## Results for point defects in crystals that contain gallium: maximum shift of a host atom, defect formation energy and outward shift of the neighbours

Calculations with PET-OMat-S, run in UPET 0.3.1, provide the maximum shift of a host atom, defect formation energy and outward shift of the neighbours of the 12 point defects in crystals that contain gallium below.

| crystal | crystal structure | defect | max. shift of a host atom (Å) | defect formation energy (eV) | mean outward shift of neighbours (Å) |
|---|---|---|---|---|---|
| GaIn3AsN3 | P3m1 | N vacancy (next to 4 In), cell of 31 atoms | 0.883 | 0.183 | −0.202 |
| Ga3In2Sb5 | R3m | In vacancy (site 1 of 2), cell of 29 atoms | 0.454 | 1.814 | −0.419 |
| GaInAsP | C222 | In vacancy, −2.4% biaxial strain in the (110) plane, cell of 31 atoms | 0.384 | 2.911 | −0.373 |
| Al2GaAs3 | Cm | As vacancy (site 1 of 6), cell of 35 atoms | 0.378 | 3.505 | −0.157 |
| Ga3Sb2As | P3m1 | Ga vacancy (next to 4 Sb), cell of 23 atoms | 0.332 | 1.872 | −0.256 |
| Al2GaSb3 | P3m1 | Al vacancy (site 2 of 2), cell of 23 atoms | 0.306 | 2.268 | −0.169 |
| GaIn2SbAs2 | P3m1 | Ga-on-Sb antisite (next to 3 Ga and 1 In), cell of 36 atoms | 0.269 | 1.089 | −0.162 |
| GaIn3As3P | Pmm2 | P-on-In antisite (next to 4 As), cell of 32 atoms | 0.217 | 1.767 | −0.151 |
| AlGaIn3As5 | R3m | In-on-As antisite (next to 3 Al and 1 In), cell of 30 atoms | 0.177 | 2.442 | 0.151 |
| GaAlP2 | Cm | P vacancy (site 2 of 4), cell of 31 atoms | 0.167 | 3.462 | −0.129 |
| AlGa2As2P | P3m1 | As-on-Ga antisite (next to 4 As), cell of 24 atoms | 0.163 | 1.891 | 0.116 |
| Al2Ga2InSb5 | R3m | In-on-Al antisite (site 1 of 2), cell of 30 atoms | 0.127 | 0.103 | 0.123 |

- Of all entries, the N vacancy in GaIn3AsN3 has the largest maximum shift of a host atom (0.883 Å) and the In-on-Al antisite in Al2Ga2InSb5 the smallest maximum shift of a host atom (0.127 Å).
- The maximum shift of a host atom and the outward shift of the neighbours mostly run in opposite directions: a larger maximum shift of a host atom usually comes with a smaller outward shift of the neighbours.
- Against the trend, the outward shift of the neighbours of the N vacancy in GaIn3AsN3 is larger than that of the In vacancy in GaInAsP, −0.202 Å against −0.373 Å, although its maximum shift of a host atom is larger, 0.883 Å against 0.384 Å.
- The tendency fails for the As vacancy in Al2GaAs3 and the Al vacancy in Al2GaSb3 too. Here the As vacancy in Al2GaAs3 has the larger maximum shift of a host atom, 0.378 Å against 0.306 Å, but its outward shift of the neighbours (−0.157 Å) is larger than that of the Al vacancy in Al2GaSb3 (−0.169 Å).
- Among the crystals that contain aluminium, 6 in number, the maximum shift of a host atom averages 0.220 Å. Among the rest it averages 0.423 Å.

All defects carry no charge. Their energies assume that atoms are exchanged with the pure elements.